Below, 17 crystals that contain iodine are listed together with their density, volume per atom and formation energy. All values were computed in SevenNet 0.13.0 with SevenNet-l3i5.

```
crystal                    density (g/cm³)  volume per atom (Å³)  formation energy (eV/atom)
Gd2I2NCl (P-4m2)                      6.36                  26.9                     −1.2097
Tl2SnI6 (Fm-3m)                       5.43                  43.8                     −0.5693
Cu2IBr (Pmc2_1)                       5.39                  25.7                     −0.2680
Cu2ICl (Pmc2_1)                       5.05                  23.8                     −0.3077
GaI3O9 (P6_3)                         4.91                  15.5                     −0.6306
RbAgI2 (P-3m1)                        4.64                  40.0                     −0.9018
CsPbI3 (cubic perovskite)             4.60                  52.0                     −1.1247
CsPbIBr2 (P4/mmm)                     4.52                  46.1                     −1.2969
CsPbICl2 (P4/mmm)                     4.24                  42.1                     −1.4003
Cs3IO (P6_3/mmc)                      4.22                  42.7                     −1.3053
Ca4CI4 (I4/mmm)                       4.21                  29.8                     −1.0212
Cs6IClO2 (P-6m2)                      3.99                  41.3                     −1.3348
NaI (rock salt)                       3.57                  34.9                     −1.3659
Cs2RbI3 (I4/mmm)                      3.50                  57.9                     −1.6371
Ca6As2I2Br3Cl (P-4m2)                 3.47                  31.5                     −1.7451
Mg2PI (R3m)                           2.87                  29.9                     −0.7148
Li2HIO (Pnma)                         2.64                  19.8                     −1.4791
```

A higher formation energy is, for most entries, accompanied by a higher density. Compared with CsPbICl2, Mg2PI combines a higher formation energy (−0.7148 eV/atom versus −1.4003 eV/atom) with a lower density (2.87 g/cm³ versus 4.24 g/cm³), contrary to the tendency stated above. Among the entries, 6 crystals contain caesium. Their mean formation energy is −1.3498 eV/atom, against −0.9285 eV/atom for the rest of the table.